For 18 crystals that contain aluminium, the volume per atom and bulk modulus were calculated with PBEsol, using the unnamed code, and are collected in the table below.

| crystal | volume per atom (Å³) | bulk modulus (GPa) |
|---|---|---|
| Li2VAlO4 (Pmmn) | 9.7 | 121.12 |
| AlGa2As3 (Imm2) | 22.7 | 70.37 |
| AlIn (R-3m) | 21.2 | 55.00 |
| AlGaAsP (Pm) | 21.5 | 78.04 |
| Al6Sb3AsP2 (P31m) | 25.0 | 64.07 |
| TiAl2Ru3 (P-3m1) | 13.5 | 225.77 |
| AlGaIn2Sn8P4 (P-6m2) | 23.4 | 54.88 |
| TiAlMoC (P-3m1) | 13.3 | 173.26 |
| TiAl5WMo (P4/mmm) | 15.2 | 145.02 |
| TiAlMoC (P6_3mc) | 13.2 | 176.10 |
| Sc7AlN8 (C2/m) | 10.8 | 215.59 |
| Al6BiSbAs4 (C222) | 25.2 | 62.67 |
| Ti2TaAl5 (P4/mmm) | 15.8 | 124.44 |
| AlGa3Sb4 (P-4m2) | 28.7 | 52.56 |
| Sc4AlN5 (C2/m) | 10.6 | 217.42 |
| AlCuMo (Imma) | 13.3 | 196.98 |
| Al6As5P (P3m1) | 22.4 | 74.47 |
| Al2CoW (P4/mmm) | 13.2 | 198.46 |

The bulk modulus mostly runs against the volume per atom: crystals with a larger volume per atom generally show a lower bulk modulus. The trend does not hold for TiAl2Ru3 and Li2VAlO4. Although TiAl2Ru3 has the larger volume per atom, 13.5 Å³ compared with 9.7 Å³, its bulk modulus of 225.77 GPa is higher than that of Li2VAlO4, 121.12 GPa. If we take only the 4 crystals that contain gallium, the mean bulk modulus is 63.96 GPa. The crystals outside this group give a mean of 146.46 GPa.